Volume per atom and lattice parameter c computed for a set of crystals with the wurtzite structure that contain nitrogen

This table holds the volume per atom and lattice parameter c for 8 crystals with the wurtzite structure that contain nitrogen. None of it is measured: the numbers were computed with r2SCAN+SOC, using the unnamed code.

| crystal | volume per atom (Å³) | c (Å) |
|---|---|---|
| BN | 5.9 | 4.2078 |
| AlN | 10.4 | 4.9784 |
| GaN | 11.4 | 5.1835 |
| WN | 11.7 | 6.4295 |
| TaN | 12.9 | 6.0838 |
| InN | 15.6 | 5.7213 |
| LaN | 21.9 | 5.8642 |
| AcN | 24.8 | 6.3071 |

On the whole, the lattice parameter c goes up as the volume per atom goes up. Expect some exceptions. Take LaN (volume per atom 21.9 Å³, lattice parameter c 5.8642 Å) and WN (volume per atom 11.7 Å³, lattice parameter c 6.4295 Å). The first has the larger volume per atom, but its lattice parameter c is smaller, which goes against the trend. For BN 5.9 Å³, AlN 10.4 Å³, GaN 11.4 Å³, InN 15.6 Å³, where one element steps down its group, the volume per atom climbs steadily from one member to the next. No crystal in the table has a volume per atom above that of AcN (24.8 Å³) or below that of BN (5.9 Å³).